### Calculated volume per atom, density of states near the Fermi level, density and formation energy for crystals of space group P6_3/mmc that contain gold

Below are volume per atom, density of states near the Fermi level, density and formation energy of 8 crystals of space group P6_3/mmc that contain gold. They come from r2SCAN calculations run in the unnamed plane-wave code.

```
crystal,volume per atom (Å³),DOS within 0.2 eV of the Fermi level (states/eV per atom),density (g/cm³),formation energy (eV/atom)
Cu3Au,13.018,0.31,12.360,-0.04
AlAu2,16.563,0.22,14.066,-0.24
LiAuGe,16.610,0.28,9.216,-0.35
Ag3Au,17.389,0.27,12.428,-0.05
Al3Au,17.558,0.43,6.571,0.04
YGaAu,20.778,0.41,9.473,-0.90
LaGaAu,23.789,0.75,9.437,-0.85
RbAuTe2,33.509,1.04,6.661,-0.32
```

Sorting by the density roughly sorts the crystals by the density of states near the Fermi level in reverse. One exception involves YGaAu and LiAuGe. Of the two, YGaAu has the higher density, 9.473 g/cm³ to 9.216 g/cm³. Its density of states near the Fermi level, at 0.41 states/eV per atom, is higher than the 0.28 states/eV per atom of LiAuGe. A similar density does not mean a similar density of states near the Fermi level. YGaAu and LaGaAu have 9.473 g/cm³ and 9.437 g/cm³, but 0.41 states/eV per atom and 0.75 states/eV per atom.